Using r2SCAN as implemented in the unnamed plane-wave code, we obtain the basal-plane product of resistivity and mean free path, mean nearest-neighbour distance and basal-plane Drude plasma energy of 8 crystals that contain yttrium, shown in the table.

| crystal | basal-plane product of resistivity and mean free path (×10⁻¹⁶ Ω m²) | mean nearest-neighbour distance (Å) | basal-plane Drude plasma energy (eV) |
|---|---|---|---|
| Lu2Y2O (P4/mmm) | 14.6 | 2.60 | 3.4 |
| Y3Zn2Ag (P4/mmm) | 14.0 | 3.09 | 3.8 |
| Y3Zn2Au (P4/mmm) | 14.1 | 3.08 | 4.0 |
| YRu2Si2 (I4/mmm) | 16.4 | 2.52 | 4.2 |
| Li2YB2C (I4/mmm) | 13.6 | 1.94 | 4.4 |
| YB2 (I4/mmm) | 13.6 | 1.89 | 4.5 |
| YZrN2 (R-3m) | 12.3 | 2.33 | 6.1 |
| YHfN2 (R-3m) | 12.5 | 2.31 | 6.2 |

The mean nearest-neighbour distance and the basal-plane Drude plasma energy run in opposite directions, with a larger mean nearest-neighbour distance generally going with a lower basal-plane Drude plasma energy. YZrN2 departs from this trend: its mean nearest-neighbour distance is larger than that of Li2YB2C (2.33 Å against 1.94 Å), yet its basal-plane Drude plasma energy is higher (6.1 eV against 4.4 eV). Of all crystals listed, Y3Zn2Ag shows the largest mean nearest-neighbour distance, at 3.09 Å, while YB2 shows the smallest, at 1.89 Å.